Calculated density of states near the Fermi level, distance to the site's neighbours and substitution energy of point defects in crystals that contain silicon

Below, 11 point defects in crystals that contain silicon are listed together with their density of states near the Fermi level, distance to the site's neighbours and substitution energy, which were obtained from PBEsol calculations in the unnamed plane-wave code.

```
crystal     crystal structure                                                             defect  DOS within 0.4 eV of the Fermi level (states/eV per atom)  mean distance to neighbours (Å)  substitution energy (eV)
Pt2Si3               P6_3/mmc                                         Au-doped, cell of 40 atoms                                                        0.3                           2.6010                     1.711
NiPdSi                   Amm2                                         As-doped, cell of 27 atoms                                                        0.2                           2.4462                     1.077
TiSiGe                   Fdd2                                         Zn-doped, cell of 36 atoms                                                        0.4                           2.7222                     0.897
TaNb2SiC4                P3m1                                          B-doped, cell of 32 atoms                                                        0.4                           2.1254                     0.701
SiGe3Sn2                 P3m1                                         Sb-doped, cell of 24 atoms                                                        0.2                           2.7418                     0.584
TiNiSi2                  Pmmm                                         Fe-doped, cell of 32 atoms                                                        0.5                           2.5786                     0.383
Co3Si                P6_3/mmc                                         Fe-doped, cell of 24 atoms                                                        1.3                           2.4361                     0.084
ZrTiPd2Si4                 Pm                                         As-doped, cell of 32 atoms                                                        0.4                           2.6378                    -0.028
NiPdSiGe                 P2_1                                         Pt-doped, cell of 32 atoms                                                        0.3                           2.6226                    -0.147
LaMnSi2                  Cmcm  Gd-doped, −1% biaxial strain in the (010) plane, cell of 32 atoms                                                        0.5                           3.1357                    -0.173
Si3Ge2C                    Cm                                          P-doped, cell of 36 atoms                                                        0.1                           2.3732                    -1.357
```

Across these crystals, the distance to the site's neighbours gives no clear indication of the density of states near the Fermi level.